Calculated mean nearest-neighbour distance and band gap of crystals that contain scandium

The table below gives the calculated mean nearest-neighbour distance and band gap of 11 crystals that contain scandium, obtained with PBE in CP2K.

| crystal | mean nearest-neighbour distance (Å) | band gap (eV) |
|---|---|---|
| ScAlMgO4 (R3m) | 1.9487 | 4.154 |
| YScAlInO6 (R3) | 2.0259 | 3.578 |
| Sc2GeSnO7 (Cm) | 1.8942 | 3.424 |
| Li2ScInI6 (Fm-3m) | 3.2204 | 1.741 |
| MgSc2SnO6 (P-6m2) | 2.0311 | 1.054 |
| ScGa2InN4 (R3m) | 2.2111 | 1.018 |
| YSc (WC type) | 3.3795 | 0.000 |
| Sc2CdSnO6 (P-6m2) | 2.0717 | 0.000 |
| ScZn2Au (Heusler) | 2.7808 | 0.000 |
| ScAg (CsCl type) | 2.9796 | 0.000 |
| YSc2In3N6 (C2/m) | 2.2867 | 0.000 |

Of these crystals, YSc has the largest mean nearest-neighbour distance, at 3.3795 Å, whilst Sc2GeSnO7 has the smallest mean nearest-neighbour distance, at 1.8942 Å. Crystals with a larger band gap tend to have a smaller mean nearest-neighbour distance. The tendency does not hold for Li2ScInI6 against Sc2CdSnO6: the band gap is larger for Li2ScInI6 (1.741 eV against 0.000 eV), whereas its mean nearest-neighbour distance is larger (3.2204 Å against 2.0717 Å).